# Calculated density, volume per atom and formation energy for crystals of three elements

The table lists density, volume per atom and formation energy for 6 crystals of three elements, calculated with PBEsol in VASP.

| crystal | structure | density (g/cm³) | volume per atom (Å³) | formation energy (eV/atom) |
|---|---|---|---|---|
| FeNiB2 | P2_1/m | 7.35 | 7.7 | −0.416 |
| AgAsN2 | I-42d | 6.87 | 12.7 | 0.496 |
| TaSbO | P2_1/c | 10.12 | 17.4 | −1.040 |
| Cs3As5O9 | P31m | 4.04 | 22.2 | −1.490 |
| Mg4As2Se | P4/mmm | 3.42 | 22.6 | −0.510 |
| Si5GeSb8 | Cc | 4.96 | 28.4 | 0.293 |

Formation energy is highest for AgAsN2 (0.496 eV/atom) and lowest for Cs3As5O9 (−1.490 eV/atom). Here formation energy says little about volume per atom.